# Crystals that contain carbon: elastic constant C33 and elastic constant C11

We report the elastic constant C33 and elastic constant C11 of 11 crystals that contain carbon. The values were obtained from MACE-MPA-0 calculations in MACE.

\begin{tabular}{lrrr}
\hline
crystal & structure & C33 (GPa) & C11 (GPa) \\
\hline
CsAuC2N2 & R-3 & 22 & 12.2 \\
AlInCO & P3m1 & 199 & 195.2 \\
HfTaWC & P-6m2 & 270 & 195.6 \\
Al2CS & P3m1 & 186 & 234.5 \\
Al2CS & P-4m2 & 145 & 252.0 \\
Ti3Nb3C4 & P-3m1 & 289 & 342.2 \\
Ta2NbSiC2 & I4mm & 285 & 366.9 \\
Ni8CN & P4/mmm & 373 & 371.3 \\
TaNb2CN2 & P-3m1 & 441 & 447.6 \\
TiCrC2 & P4/mmm & 488 & 477.3 \\
ZrTa7C8 & I4/mmm & 728 & 727.3 \\
\hline
\end{tabular}

Across the table, the elastic constant C11 spans from 12.2 GPa for CsAuC2N2 up to 727.3 GPa for ZrTa7C8. Crystals with a higher elastic constant C11 tend to have a higher elastic constant C33 as well. Al2CS (P-4m2) and AlInCO run against this tendency. Al2CS (P-4m2) has the higher elastic constant C11 of the two (252.0 GPa against 195.2 GPa), yet its elastic constant C33 is lower (145 GPa against 199 GPa).